Table of minimum direct gaps for crystals of space group C2/m

The table below lists the minimum direct gaps of 13 crystals of space group C2/m, which we calculate with SCAN in VASP 6.6.1. A relaxation with r2SCAN provides the crystal structures for these calculations. The mean atomic mass needs no calculation, since the formula fixes it.

| crystal | mean atomic mass (u) | minimum direct gap (eV) |
|---|---|---|
| TiPt2SnS8 | 68 | 0.94 |
| GaSbO4 | 43 | 2.13 |
| Sc2AlIn2N5 | 42 | 2.03 |
| NbGaO4 | 38 | 4.23 |
| HfTi3O8 | 38 | 2.28 |
| HfO2 | 70 | 5.72 |
| In2Si2O7 | 36 | 3.51 |
| Zn2As2O7 | 36 | 2.99 |
| TaGaO4 | 52 | 4.85 |
| HfSiGe2O8 | 40 | 3.02 |
| Ga2O3 | 37 | 2.85 |
| VGaO4 | 31 | 2.60 |
| Y2Sc2AlN5 | 36 | 1.45 |

At the top of the range for minimum direct gap stands HfO2 with 5.72 eV. At the bottom stands TiPt2SnS8 with 0.94 eV. In this table, minimum direct gap and mean atomic mass show no clear relation. We see a steady rise of the minimum direct gap in the series VGaO4 2.60 eV, NbGaO4 4.23 eV, TaGaO4 4.85 eV, in which one element moves down its group.